### Calculated formation energy, density, volume per atom and effective hole mass for crystals that contain lutetium

We calculated the formation energy, density, volume per atom and effective hole mass for 6 crystals that contain lutetium, using r2SCAN in the unnamed code, and collected the results in the table that follows.

```
crystal    structure  formation energy (eV/atom)  density (g/cm³)  volume per atom (Å³)  hole mass (mₑ)
Lu2ScAlO6       C2/m                      -3.642            7.774                  11.1             1.3
Lu3NbO7         Cmcm                      -3.565            8.827                  12.5             3.2
LuScB2O6         R-3                      -3.305            5.276                  10.6             1.5
KLuTe2          R-3m                      -1.587            5.655                  34.4             0.3
LiLuRhSb       F-43m                      -0.906            9.693                  17.4             0.2
LuIn3C3     P6_3/mmc                       0.348            8.252                  16.0             0.2
```

On the whole, the larger the effective hole mass, the lower the formation energy, as a rule rather than without fail. An exception is Lu3NbO7: its effective hole mass is larger than that of Lu2ScAlO6 (3.2 mₑ against 1.3 mₑ), yet its formation energy is higher (-3.565 eV/atom against -3.642 eV/atom). Of the crystals here, 3 contain oxygen. Their mean effective hole mass is 2.0 mₑ, against 0.2 mₑ for the others.

Keep in mind that the calculations say nothing about whether each crystal can be made, and some of these exist only on paper.